## Computed defect formation energy, outward shift of the neighbours and maximum shift of a host atom for point defects in crystals that contain selenium

The defect formation energy, outward shift of the neighbours and maximum shift of a host atom in this table rest on calculations with PET-MAD-S 1.6 in UPET 0.3.1 and cover 17 point defects in crystals that contain selenium.

| crystal | crystal structure | defect | defect formation energy (eV) | mean outward shift of neighbours (Å) | max. shift of a host atom (Å) |
|---|---|---|---|---|---|
| GaCu2BSe4 | I-4 | Ga-on-B antisite, cell of 32 atoms | −1.19 | 0.28 | 0.28 |
| Zn2HgTe2Se | P3m1 | Zn-on-Hg antisite, cell of 24 atoms | −1.09 | −0.16 | 0.19 |
| SnPbSe2 | R-3m | Pb-on-Sn antisite, cell of 28 atoms | −0.53 | 0.04 | 0.04 |
| TiSeS | – | S-on-Se antisite, sheet, cell of 36 atoms | −0.34 | −0.03 | 0.03 |
| AlGaCu2Se4 | I-4 | Cu vacancy (site 2 of 2), cell of 39 atoms | 0.13 | −0.09 | 0.10 |
| Cu2ZnSnSe4 | I-4 | Cu vacancy (site 1 of 2), cell of 31 atoms | 0.37 | −0.08 | 0.10 |
| Pb3TeSe2 | P2/m | Pb vacancy (site 4 of 4), cell of 23 atoms | 1.47 | 0.09 | 0.19 |
| Cu3Se2 | P-42_1m | Cu-on-Se antisite, cell of 30 atoms | 1.67 | 0.00 | 0.23 |
| CdHgTeSe | P3m1 | Hg vacancy, cell of 35 atoms | 1.79 | −0.16 | 0.31 |
| CdPbSe2 | R-3m | Pb vacancy, cell of 27 atoms | 1.89 | 0.11 | 0.13 |
| CdHgSeS | Pmm2 | Se-on-Hg antisite, cell of 32 atoms | 1.95 | 0.02 | 0.72 |
| PtSn3SeS7 | R3m | S vacancy (site 3 of 3), cell of 23 atoms | 1.98 | 0.13 | 0.24 |
| Pb4TeSe3 | Cmmm | Se-on-Pb antisite (next to 4 Se and 2 Te), cell of 32 atoms | 2.12 | 0.09 | 0.31 |
| BiSbSe3 | – | Bi vacancy, sheet, cell of 34 atoms | 2.25 | 0.04 | 0.16 |
| AlGaAg2Se4 | I-4 | Ag-on-Ga antisite, cell of 32 atoms | 2.43 | 0.15 | 0.19 |
| HfSiSe | P4/nmm | Se vacancy, −1% biaxial strain in the (001) plane, cell of 23 atoms | 3.98 | −0.01 | 0.05 |
| Zn3CdSeS3 | P3m1 | Zn vacancy (next to 4 S), +3% biaxial strain in the (0001) plane, cell of 31 atoms | 4.41 | 0.01 | 0.20 |

Knowing the outward shift of the neighbours of a crystal here says little about its maximum shift of a host atom.